The following table reports calculated mean nearest-neighbour distance and formation energy for 15 crystals that contain zinc, obtained with PET-OMat-S in UPET.

| crystal | mean nearest-neighbour distance (Å) | formation energy (eV/atom) |
|---|---|---|
| Mg3Zn3Se4S2 (Pmn2_1) | 2.46 | −1.0119 |
| BaZnTeSe (R3m) | 2.98 | −0.9573 |
| ZnAl2GeN4 (Pm) | 1.88 | −0.8070 |
| Zn5Te4Se (Imm2) | 2.60 | −0.5143 |
| Zn2HgS3 (P1) | 2.37 | −0.4229 |
| K4ZnBi2 (C222_1) | 3.21 | −0.3479 |
| NdSmZn2 (Heusler) | 3.17 | −0.3328 |
| Zn3Al5Au4 (P-42m) | 2.61 | −0.3194 |
| ZnCdTe2 (P4/mmm) | 2.99 | −0.2043 |
| ZnSnAsP (Pmm2) | 2.47 | −0.1904 |
| ZnCdSn2As2P2 (P1) | 2.50 | −0.1480 |
| Zn2Al8NiCu (P422) | 2.52 | −0.1260 |
| Mn3Zn2Ga (P4/mmm) | 2.64 | −0.0407 |
| ZnAl (CsCl type) | 2.76 | 0.1167 |
| Zn2Sb (P4/nmm) | 2.74 | 0.1179 |

The mean nearest-neighbour distance does not follow the formation energy in any clear way across the table.